What this table holds is the mean nearest-neighbour distance, surface energy, band gap and electron affinity of 11 films with (001) faces. None of it is measured: every value comes from PBEsol calculations run in Quantum ESPRESSO.

```
crystal        crystal structure    film  mean nearest-neighbour distance (Å)  surface energy (J/m²)  band gap (eV)  electron affinity (eV)
SnO2(001)                 rutile   9.6 Å                                2.008                   1.96          0.609                     6.0
AlGaInN3(001)               P2_1  14.7 Å                                1.917                   2.02          1.600                     4.5
TiO2(001)                   Pbcn   4.9 Å                                1.800                   1.03          2.543                     4.5
Sc2SnO5(001)                Cmcm  15.7 Å                                2.001                   1.41          3.372                     2.0
HfTiO4(001)                 P2_1  10.1 Å                                1.962                   2.56          2.674                     1.8
CsI(001)               rock salt  15.3 Å                                3.783                   0.08          3.928                     1.6
BaCl2(001)                  Pnma  18.7 Å                                3.051                   0.28          5.021                     1.5
KCl(001)               rock salt  18.7 Å                                3.104                   0.13          5.042                     1.2
Cs2Se(001)                  Pnma  10.7 Å                                3.437                   0.17          1.663                     1.2
LiCl(001)              rock salt  12.9 Å                                2.484                   0.18          5.933                     1.1
K2MnF4(001)               I4/mmm  19.7 Å                                2.243                   0.23          0.976                     1.1
```

- There is a tendency here: where the electron affinity is larger, the surface energy is usually higher too.
- An exception is CsI(001): its electron affinity is larger than that of K2MnF4(001) (1.6 eV against 1.1 eV), yet its surface energy is lower (0.08 J/m² against 0.23 J/m²).
- The 4 crystals that contain oxygen have a mean electron affinity of 3.6 eV, while the others average 1.7 eV.